We calculated the lattice parameter a, band gap and density of 11 crystals with the zinc-blende structure with PBE+D3(BJ), using VASP 6.6.1, and collect the values below. Mean atomic masses are taken from the formulas and do not depend on the calculations.

| crystal | a (Å) | mean atomic mass (u) | band gap (eV) | density (g/cm³) |
|---|---|---|---|---|
| SiC | 4.347 | 20.05 | 1.4 | 3.24 |
| AlN | 4.369 | 20.49 | 3.3 | 3.26 |
| TiB | 4.903 | 29.34 | 0.0 | 3.31 |
| GaN | 4.517 | 41.87 | 1.7 | 6.04 |
| AlAs | 5.669 | 50.95 | 1.4 | 3.71 |
| BeTe | 5.586 | 68.31 | 1.9 | 5.21 |
| InAs | 6.113 | 94.87 | 0.0 | 5.51 |
| CuI | 5.973 | 95.22 | 1.3 | 5.94 |
| GaSb | 6.131 | 95.74 | 0.0 | 5.50 |
| AgI | 6.496 | 117.39 | 1.3 | 5.69 |
| CdTe | 6.521 | 120.00 | 0.7 | 5.75 |

- The density is highest for GaN at 6.04 g/cm³ and lowest for SiC at 3.24 g/cm³.
- As the mean atomic mass grows, the density tends to grow with it, though not in every case.
- An exception appears between GaSb (mean atomic mass 95.74 u, density 5.50 g/cm³) and GaN (mean atomic mass 41.87 u, density 6.04 g/cm³). The mean atomic mass is higher for GaSb, but its density is lower.
- Despite its heavier atoms, GaSb has a lower density than GaN, because each atom in GaSb occupies 28.88 Å³ while each atom in GaN occupies 11.52 Å³.